Calculated volume per atom and transverse speed of sound of crystals that contain tellurium

VASP calculations with PBEsol gave the volume per atom and transverse speed of sound of the 14 crystals that contain tellurium in the table.

| crystal | structure | volume per atom (Å³) | transverse speed of sound (km/s) |
|---|---|---|---|
| SrTeO3 | P2_1/m | 16.17 | 2.038 |
| Li8Te3S | Pm-3m | 20.38 | 2.610 |
| LiAgB2Te4 | I-4 | 23.12 | 1.942 |
| Be3CdTe4 | Cm | 24.94 | 2.282 |
| TeSe5 | C2 | 25.37 | 1.857 |
| Cd3TeS2 | P3m1 | 27.71 | 1.692 |
| Cd3SnTe4 | P4/mmm | 27.93 | 1.834 |
| Cd3PbTe4 | Pm-3m | 28.57 | 1.763 |
| Zn2AlAgTe4 | I-42m | 28.95 | 1.927 |
| Cd3HgTeSe3 | P3m1 | 29.84 | 1.488 |
| Hg4TeSe3 | P-43m | 30.38 | 1.310 |
| Cd2TeSe | Pmn2_1 | 31.10 | 1.591 |
| Mg2BeCd2Te5 | R3m | 31.42 | 1.699 |
| CdHg4Te5 | Imm2 | 34.54 | 1.374 |

On the whole, the volume per atom is smaller for crystals whose transverse speed of sound is higher. An exception: Zn2AlAgTe4 has a higher transverse speed of sound than Cd3TeS2 (1.927 km/s against 1.692 km/s), yet its volume per atom is larger (28.95 Å³ against 27.71 Å³). Averaged over the 3 crystals that contain mercury, the transverse speed of sound is 1.391 km/s, against 1.930 km/s for the rest.

Whether each of these crystals can actually be made is not settled by such calculations, and some are purely hypothetical.